The table lists the Poisson's ratio, shear modulus and density of states near the Fermi level of 9 crystals that contain gallium, which we calculate with PBE in VASP 6.6.1.

| crystal | Poisson's ratio | shear modulus (GPa) | DOS within 0.2 eV of the Fermi level (states/eV per atom) |
|---|---|---|---|
| MnGaFePt (F-43m) | 0.36 | 53.92 | 0.73 |
| GaCo (CsCl type) | 0.33 | 66.17 | 0.63 |
| GaCd3N (Pm-3m) | 0.41 | 12.02 | 0.62 |
| GaAs (rock salt) | 0.36 | 21.85 | 0.58 |
| GaP (rock salt) | 0.34 | 31.12 | 0.55 |
| SrGa2Pd2 (I4/mmm) | 0.40 | 13.66 | 0.55 |
| ScGa (CsCl type) | 0.32 | 31.32 | 0.47 |
| Ga2Co (P4/mmm) | 0.28 | 56.85 | 0.46 |
| Ga2Au (antifluorite) | 0.39 | 16.16 | 0.33 |

A higher Poisson's ratio tends to go with a lower shear modulus in this set. One exception involves MnGaFePt and GaP. The Poisson's ratio of MnGaFePt is higher (0.36 against 0.34), but its shear modulus is higher (53.92 GPa against 31.12 GPa). At 66.17 GPa, the shear modulus of GaCo exceeds that of every other crystal here, and at 12.02 GPa, the shear modulus of GaCd3N falls below all the rest.